### Computed net spin moment per atom and degree of spin polarisation near the Fermi level of crystals that contain oxygen

The net spin moment per atom and degree of spin polarisation near the Fermi level in the following table are calculated values. They were obtained with SCAN in VASP for 6 crystals that contain oxygen.

| crystal | structure | net moment per atom (μB) | degree of spin polarisation (%) |
|---|---|---|---|
| Sr2HfRuO6 | P4/mmm | 0.2 | 99.99 |
| LaTiAl2O6 | P-3m1 | 0.1 | 99.99 |
| LaFeO3 | cubic perovskite | 0.9 | 34.05 |
| BaRuO3 | cubic perovskite | 0.4 | 66.70 |
| BaCrO3 | cubic perovskite | 0.4 | 100.00 |
| CaFeO2 | P4/mmm | 0.9 | 64.33 |

On the whole, the net spin moment per atom falls as the degree of spin polarisation near the Fermi level rises: where the degree of spin polarisation near the Fermi level is higher, the net spin moment per atom is mostly smaller. Not every pair fits. Take BaCrO3 (degree of spin polarisation near the Fermi level 100.00 %, net spin moment per atom 0.4 μB) and Sr2HfRuO6 (degree of spin polarisation near the Fermi level 99.99 %, net spin moment per atom 0.2 μB): BaCrO3 has the higher degree of spin polarisation near the Fermi level, yet its net spin moment per atom is larger. With 100.00 %, the degree of spin polarisation near the Fermi level of BaCrO3 is the highest in this table. The degree of spin polarisation near the Fermi level of LaFeO3, 34.05 %, is the lowest.